**Elastic constant C44, shear modulus, density and longitudinal speed of sound of crystals that contain niobium**

Calculations with PET-OMat-S in UPET gave elastic constant C44, shear modulus, density and longitudinal speed of sound for 9 crystals that contain niobium, as tabulated below.

| crystal | C44 (GPa) | shear modulus (GPa) | density (g/cm³) | longitudinal speed of sound (km/s) |
|---|---|---|---|---|
| TaNbTe8 (P422) | 9 | 11.65 | 7.2 | 2.46 |
| Ta2NbGe3 (P-3m1) | 93 | 41.50 | 10.2 | 4.40 |
| Ti2NbPt (Heusler) | 53 | 62.52 | 9.9 | 5.03 |
| TaNbMo2 (Heusler) | 41 | 57.27 | 11.4 | 5.06 |
| NbRh3 (Cu3Au type) | 172 | 135.99 | 11.3 | 6.12 |
| TaNbCrMoC2 (P3m1) | 74 | 103.17 | 9.7 | 6.13 |
| TiNbCo6 (P4/mmm) | 150 | 102.73 | 8.7 | 6.21 |
| Ti2Nb4C3 (P-3m1) | 33 | 61.49 | 6.7 | 6.26 |
| TaNbC2 (P4/mmm) | 130 | 167.25 | 10.9 | 6.92 |

Crystals with a higher longitudinal speed of sound mostly have a higher shear modulus as well. The tendency does not hold for Ti2Nb4C3 and NbRh3. With longitudinal speed of sound values of 6.26 km/s and 6.12 km/s, the shear modulus of Ti2Nb4C3 is lower: 61.49 GPa against 135.99 GPa. The 3 crystals that contain carbon have a mean longitudinal speed of sound of 6.44 km/s. The others average 4.88 km/s. At the top of the longitudinal speed of sound range is TaNbC2 with 6.92 km/s. At the bottom is TaNbTe8 with 2.46 km/s.